# The minimum direct gap and lattice parameter a of crystals of space group P-43m that contain sulfur

The following table lists 13 crystals of space group P-43m that contain sulfur together with their minimum direct gap and lattice parameter a, values that were obtained from PBEsol calculations carried out in SIESTA 5.4.2.

```
crystal     minimum direct gap (eV)  a (Å)
Zn3CdS4                       1.960  5.508
Zr3HfS8                       0.783  6.217
MgZn3S4                       2.486  5.434
ZnCd3S4                       1.377  5.738
Zn4Se3S                       1.636  5.619
VCu3S4                        1.408  5.341
NaLi4Ag3S4                    1.103  5.978
Mg3CdS4                       2.662  5.727
TaCu3S4                       2.416  5.459
Zn4SeS3                       2.020  5.474
NbCu3S4                       2.140  5.451
Cd4SeS3                       1.011  5.906
KLi4Ag3S4                     1.047  6.100
```

Of all the crystals listed, Zr3HfS8 shows the largest lattice parameter a (6.217 Å), while the smallest lattice parameter a belongs to VCu3S4 (5.341 Å). On the whole, crystals with a larger lattice parameter a tend to have a smaller minimum direct gap, although the tendency is not without exceptions. An exception can be seen in Mg3CdS4 compared with VCu3S4, since Mg3CdS4 has a larger lattice parameter a (5.727 Å as opposed to 5.341 Å) but a larger minimum direct gap (2.662 eV as opposed to 1.408 eV).